# Table of tellurium-doped crystals that contain iodine with their gap between filled and empty levels, change in volume per atom and maximum atomic spin moment

Here we compare 6 tellurium-doped crystals that contain iodine by their gap between filled and empty levels, change in volume per atom and maximum atomic spin moment. All values come from calculations with PBEsol in VASP.

```
crystal     crystal structure                      defect  gap between filled and empty levels (eV)  change in volume (%)  max. spin moment of an atom (μB)
RbKIBr                 P4/mmm  Te-doped, cell of 32 atoms                                     0.120                 0.190                             0.423
NaI                 rock salt  Te-doped, cell of 32 atoms                                     0.000                 0.072                             0.369
NaCa2TlI6                Amm2  Te-doped, cell of 30 atoms                                     0.070                -0.387                             0.365
KNaI2                    R-3m  Te-doped, cell of 28 atoms                                     0.188                 0.128                             0.396
SrLi4Se2I2             P4/mmm  Te-doped, cell of 36 atoms                                     0.083                -0.178                             0.305
K2PtI6                 P4/mnc  Te-doped, cell of 36 atoms                                     0.000                -0.058                             0.363
```

Of all entries, Te-doped RbKIBr has the largest maximum atomic spin moment, at 0.423 μB, and Te-doped SrLi4Se2I2 the smallest maximum atomic spin moment, at 0.305 μB. When we move to crystals whose change in volume per atom is larger, the maximum atomic spin moment mostly becomes larger too.

Te-doped SrLi4Se2I2 runs against this tendency: its change in volume per atom is larger than that of Te-doped NaCa2TlI6 (-0.178 % against -0.387 %), yet its maximum atomic spin moment is smaller (0.305 μB against 0.365 μB). If we average over the 3 crystals that contain potassium, we obtain a maximum atomic spin moment of 0.394 μB. The remaining crystals give 0.346 μB.